**Table of density and lattice parameter a for crystals of space group I-42m**

Using VASP with PBEsol+U, I obtained density and lattice parameter a for 10 crystals of space group I-42m. These are listed in the table.

```
crystal     density (g/cm³)  a (Å)
Cu2GeO4                5.50   5.19
Mg2ZnHgTe4             5.33   6.36
Be3CoO4                3.92   4.03
Cu2SnO4                6.10   5.30
MgBe3O4                3.00   4.04
Be3CdO4                4.83   4.22
Cu2SiO4                4.59   5.01
Mg2ZnHgS4              4.15   5.65
CaBe3O4                3.15   4.42
CdCu2GeSe4             5.75   5.74
```

The largest lattice parameter a in the table belongs to Mg2ZnHgTe4 (6.36 Å), the smallest to Be3CoO4 (4.03 Å). On the whole, a higher density goes with a larger lattice parameter a in this table. This does not hold for Cu2SnO4 and Mg2ZnHgTe4. Although Cu2SnO4 has the higher density (6.10 g/cm³ against 5.33 g/cm³), its lattice parameter a of 5.30 Å is smaller than that of Mg2ZnHgTe4, 6.36 Å. Comparing Cu2GeO4 with Mg2ZnHgS4 gives another exception. Cu2GeO4 has the higher density, 5.50 g/cm³ compared with 4.15 g/cm³. Its lattice parameter a, however, is smaller, with 5.19 Å for Cu2GeO4 and 5.65 Å for Mg2ZnHgS4. Among the entries, 4 crystals contain beryllium. Their mean lattice parameter a comes to 4.18 Å, while the remaining crystals give 5.54 Å. The series Cu2SiO4 5.01 Å, Cu2GeO4 5.19 Å, Cu2SnO4 5.30 Å shows the lattice parameter a rising at each step down the group. The results do not establish that all of these crystals can be made. Some of them are only known on paper.